## Computed volume per atom and transverse speed of sound of selected crystals that contain selenium

For 7 crystals that contain selenium, the table lists volume per atom and transverse speed of sound as calculated at the MACE-MPA-0 level in MACE. The mean atomic mass needs no calculation. I derived it from the formula of each crystal.

```
crystal            mean atomic mass (u)  volume per atom (Å³)  transverse speed of sound (km/s)
Si3SeO8 (C2)                       24.3                15.085                              3.48
ZnCu2SiSe2S2 (C2)                  55.3                20.124                              2.41
CaPbSe2 (R-3m)                    101.3                28.524                              2.10
CuGeAsSe (R3m)                     72.5                22.433                              1.99
Y2Se2S (P-6m2)                     73.6                30.371                              1.96
HfMoTe2Se2 (P2/m)                 114.6                25.893                              1.56
SiSnSe4 (Fmm2)                     77.1                33.867                              1.53
```

Crystals with a higher transverse speed of sound mostly have a smaller volume per atom. The tendency does not hold for CaPbSe2 and CuGeAsSe. Although CaPbSe2 has the higher transverse speed of sound, 2.10 km/s compared with 1.99 km/s, its volume per atom of 28.524 Å³ is larger than the 22.433 Å³ of CuGeAsSe.

Some of these crystals exist only on paper, and calculations of this kind do not show which of them can be made.